# Log entry: substitution energy, change in volume per atom and maximum gap near the Fermi level of bismuth-doped crystals

This entry collects 10 bismuth-doped crystals. For each one I list the substitution energy, change in volume per atom and maximum gap near the Fermi level, calculated in the unnamed code at the rVV10 level.

```
crystal     crystal structure                      defect  substitution energy (eV)  change in volume (%)  max. gap near the Fermi level (eV)
GeSb2Te3S                 R3m  Bi-doped, cell of 28 atoms                     0.261                 1.932                                0.28
Sb2TeSe2                  R3m  Bi-doped, cell of 35 atoms                    −0.337                 0.580                                0.28
WMo3S8                  P-6m2  Bi-doped, cell of 36 atoms                     3.024                 2.292                                0.29
Ga3Se2S                  P3m1  Bi-doped, cell of 36 atoms                     2.282                 2.525                                0.33
WMo3Te4Se4               P3m1  Bi-doped, cell of 36 atoms                     1.250                −0.104                                0.36
GeSe                     Pnma  Bi-doped, cell of 32 atoms                     1.716                 1.030                                0.51
Ge7SnSe8                   Cm  Bi-doped, cell of 32 atoms                     1.761                 1.027                                0.51
WMoTe4                  P-3m1  Bi-doped, cell of 36 atoms                     1.329                −0.033                                0.63
GaS                      R-3m  Bi-doped, cell of 52 atoms                     2.712                 2.099                                0.71
As2S3                  P2_1/c  Bi-doped, cell of 40 atoms                    −0.236                 0.952                                1.50
```

On the whole the change in volume per atom goes up with the substitution energy, with some exceptions. Compare Bi-doped WMo3Te4Se4 and Bi-doped Sb2TeSe2. The substitution energy of Bi-doped WMo3Te4Se4 is higher (1.250 eV against −0.337 eV), and still its change in volume per atom is smaller (−0.104 % against 0.580 %). The same kind of break shows up for Bi-doped Ge7SnSe8 and Bi-doped GeSb2Te3S. With 1.761 eV, Bi-doped Ge7SnSe8 has a higher substitution energy than Bi-doped GeSb2Te3S with 0.261 eV, but Bi-doped Ge7SnSe8 ends up with the smaller change in volume per atom, 1.027 % versus 1.932 %. The 4 crystals that contain tellurium have a mean substitution energy of 0.626 eV, the others one of 1.877 eV.

All defects are neutral, and the energies are for atoms exchanged with the pure elements.